## Comparing minimum direct gaps among crystals of space group I4/mcm

For 11 crystals of space group I4/mcm, the minimum direct gaps were computed with HSE06@PBE. The program used was GPAW. The table summarises the results. Before these calculations were made, the structures were relaxed with PBEsol. Unlike the other columns, the mean atomic mass does not come from the calculations but from the formula of each crystal.

```
crystal  mean atomic mass (u)  minimum direct gap (eV)
Ba3SnS5                    77                    2.695
YAlO3                      33                    5.570
TlAgI2                    142                    1.826
AlInO3                     38                    2.108
LaAlO3                     43                    5.364
KInSe2                     78                    2.648
NaInTe2                    98                    1.420
SrSe2                      82                    2.406
KBrF4                      32                    5.040
InTlS2                     96                    1.258
CaBe2N2                    17                    4.004
```

There is a general tendency for the minimum direct gap to be smaller where the mean atomic mass is higher. The tendency does not hold for every pair. Compare Ba3SnS5 and AlInO3: Ba3SnS5 has the higher mean atomic mass (77 u against 38 u), while its minimum direct gap is larger (2.695 eV against 2.108 eV). Of the crystals in the table, 4 contain indium. Their mean minimum direct gap is 1.859 eV, whereas the remaining crystals have a mean of 3.844 eV. The minimum direct gap ranges from 1.258 eV for InTlS2 to 5.570 eV for YAlO3.